### Density of states near the Fermi level and work function in films with (001) faces, computed values

This table holds the density of states near the Fermi level and work function of 13 films with (001) faces. The numbers come from LDA calculations run in SIESTA 5.4.2. The crystal structures were relaxed beforehand with another method, PBE.

| crystal | crystal structure | film | DOS within 0.2 eV of the Fermi level (states/eV per atom) | work function (eV) |
|---|---|---|---|---|
| Zr2HfN3(001) | I4/mmm | 20.6 Å | 0.34 | 2.233 |
| ZrN(001) | rock salt | 4.6 Å | 0.46 | 2.281 |
| Nb3Mo4(001) | C2/m | 14.2 Å | 0.79 | 3.357 |
| ZrTi2N3(001) | Immm | 9.3 Å | 0.36 | 3.446 |
| Fe(001) | bcc | 14.2 Å | 1.17 | 3.805 |
| HfP(001) | rock salt | 7.9 Å | 0.46 | 3.885 |
| NiBi2(001) | C2/m | 10.9 Å | 0.53 | 4.183 |
| ZrSi2(001) | Cmcm | 7.4 Å | 0.41 | 4.295 |
| AlCu3(001) | Pmmn | 13.7 Å | 0.29 | 4.599 |
| InCuHg2P2(001) | – | 7 Å, Hg at the surface | 0.50 | 4.661 |
| MnB(001) | Pnma | 8.2 Å | 0.75 | 4.896 |
| W2MoSi6(001) | Immm | 19.4 Å | 0.35 | 4.929 |
| Pt4Ir(001) | I4/m | 5.9 Å | 1.88 | 5.944 |

Pt4Ir(001) has the highest density of states near the Fermi level in the table, with 1.88 states/eV per atom. AlCu3(001) has the lowest density of states near the Fermi level, with 0.29 states/eV per atom. Knowing the density of states near the Fermi level of a crystal in this table does not help you guess its work function.